## Maximum gap near the Fermi level and maximum shift of a host atom of point defects in crystals that contain oxygen

Using VASP with r2SCAN, we obtained the maximum gap near the Fermi level and maximum shift of a host atom of 8 point defects in crystals that contain oxygen, listed in the table below.

```
crystal     crystal structure                                             defect  max. gap near the Fermi level (eV)  max. shift of a host atom (Å)
SrTiO3       cubic perovskite                       Sr vacancy, cell of 34 atoms                                2.20                           0.09
YTaO4                    P2/c          O vacancy (4-fold site), cell of 23 atoms                                2.43                           0.10
Zn2AlGa3O8               R-3m                       Zn vacancy, cell of 27 atoms                                2.92                           0.12
Zr2HfTiO8                 I-4                  Ti interstitial, cell of 25 atoms                                2.44                           0.23
ScAlIn2O6                  R3  Al-on-In antisite (site 2 of 2), cell of 40 atoms                                3.49                           0.25
ZrSn3O8                  Immm          O vacancy (site 3 of 3), cell of 23 atoms                                1.54                           0.34
Mg4SiSnO8               F-43m                Sn-on-Mg antisite, cell of 28 atoms                                1.85                           0.47
La2O3                    Ia-3         La vacancy (site 2 of 2), cell of 39 atoms                                4.03                           0.50
```

The maximum shift of a host atom is largest for the La vacancy in La2O3 at 0.50 Å and smallest for the Sr vacancy in SrTiO3 at 0.09 Å. In these data, the maximum gap near the Fermi level does not follow the maximum shift of a host atom in any clear way.